We consider 10 point defects in crystals that contain selenium. Their maximum atomic spin moment and gap between filled and empty levels, given in the table, are results of HSEsol calculations carried out in VASP 6.6.1. The crystal structures used here had previously been relaxed with PBE.

```
crystal	crystal structure	defect	max. spin moment of an atom (μB)	gap between filled and empty levels (eV)
MoSeS	–	14.3% Cl, sheet	0.34	0.000
Mg2SeS	P3m1	P-doped, cell of 32 atoms	0.32	0.000
Ge2SeS	–	12.5% P, sheet	0.11	0.000
PbSe	rock salt	Se-on-Pb antisite, cell of 32 atoms	0.82	0.000
Li4PbSe2I2	P4/mmm	Pb-on-I antisite (4-fold site), cell of 36 atoms	0.22	0.000
ZnBeTeSe	P3m1	Li-doped, cell of 36 atoms	0.09	0.000
Sb2TeSe2	–	Br-doped, sheet, cell of 35 atoms	0.03	0.000
CdSe	zinc blende	Ag-doped, cell of 32 atoms	0.10	0.000
LiInSe2	Pna2_1	In vacancy, cell of 31 atoms	0.28	0.660
Na2SeO4	Fddd	Na interstitial, cell of 29 atoms	0.30	1.988
```

Among these crystals, the Se-on-Pb antisite in PbSe has the largest maximum atomic spin moment and Br-doped Sb2TeSe2 the smallest. No clear tendency links the gap between filled and empty levels with the maximum atomic spin moment in this set of crystals.